Below we give the density, formation energy and volume per atom for 16 crystals of two elements, as calculated with SevenNet-l3i5+D3(BJ) in SevenNet. Unlike the other columns, the mean atomic mass is not a calculated result. It follows from the formula alone.

```
crystal  structure  mean atomic mass (u)  density (g/cm³)  formation energy (eV/atom)  volume per atom (Å³)
CdAs          Pbca                 93.67              6.6                     −0.0558                 23.66
P2S5          Fdd2                 31.75              2.2                     −0.1853                 24.33
OsSe2         Pnnm                116.06             10.5                     −0.2079                 18.27
In2S3         R-3c                 65.16              4.9                     −0.6601                 22.19
GaS       P6_3/mmc                 50.89              3.9                     −0.7277                 21.49
CdCl2        P-3m1                 61.10              4.1                     −1.2019                 24.80
Sc2Te3        R-3m                 94.54              5.6                     −1.2134                 28.15
SnO2         I-42d                 50.24              3.8                     −1.3054                 22.16
ScN       P6_3/mmc                 29.48              3.7                     −1.9224                 13.19
BaO      rock salt                 76.66              5.9                     −2.6292                 21.59
SiO2         I-4m2                 20.03              1.6                     −2.7507                 21.21
Y2O3        P2_1/m                 45.16              5.4                     −3.5711                 13.79
Y2O3          R-3c                 45.16              5.1                     −3.5922                 14.69
HfO2          Pbca                 70.16             10.1                     −3.6174                 11.52
ZrF4          Ccce                 33.44              4.4                     −3.6552                 12.54
CaF2        Pmc2_1                 26.02              3.0                     −3.8575                 14.28
```

The formation energy and the volume per atom follow a common trend: where the formation energy is higher, the volume per atom is usually larger too. One exception is OsSe2: its formation energy is higher than that of Sc2Te3 (−0.2079 eV/atom against −1.2134 eV/atom), yet its volume per atom is smaller (18.27 Å³ against 28.15 Å³).

We find a further counterexample in ScN and Y2O3 (R-3c). With −1.9224 eV/atom, ScN has the higher formation energy, while Y2O3 (R-3c) reaches −3.5922 eV/atom. The volume per atom of ScN, however, is smaller, at 13.19 Å³ compared with 14.69 Å³ for Y2O3 (R-3c). The table spans volume per atom values between 11.52 Å³, for HfO2, and 28.15 Å³, for Sc2Te3.